### Exercise: longitudinal speed of sound, shear modulus and formation energy for crystals of two elements

The table holds calculated longitudinal speed of sound, shear modulus and formation energy for 8 crystals of two elements. The method was vdW-DF-C09, and the program was SIESTA.

| crystal | longitudinal speed of sound (km/s) | shear modulus (GPa) | formation energy (eV/atom) |
|---|---|---|---|
| VRu3 (Cu3Au type) | 6.8 | 149.34 | −0.08 |
| WO3 (Cmcm) | 6.3 | 67.99 | −2.32 |
| Mg3P2 (P-3m1) | 6.8 | 31.83 | −0.66 |
| LaZn (CsCl type) | 3.9 | 29.38 | −0.29 |
| SnSb (rock salt) | 3.7 | 27.23 | −0.05 |
| Cd2Si (antifluorite) | 3.8 | 18.10 | 0.23 |
| LaAg (CsCl type) | 3.3 | 13.48 | −0.16 |
| PdPb2 (I4/mmm) | 2.6 | 12.87 | −0.14 |

Sort the crystals by shear modulus. The longitudinal speed of sound then mostly grows as well. So a higher shear modulus tends to mean a higher longitudinal speed of sound. The trend has exceptions. One is WO3. Its shear modulus is 67.99 GPa, above the 31.83 GPa of Mg3P2. But its longitudinal speed of sound, 6.3 km/s, is lower than the 6.8 km/s of Mg3P2.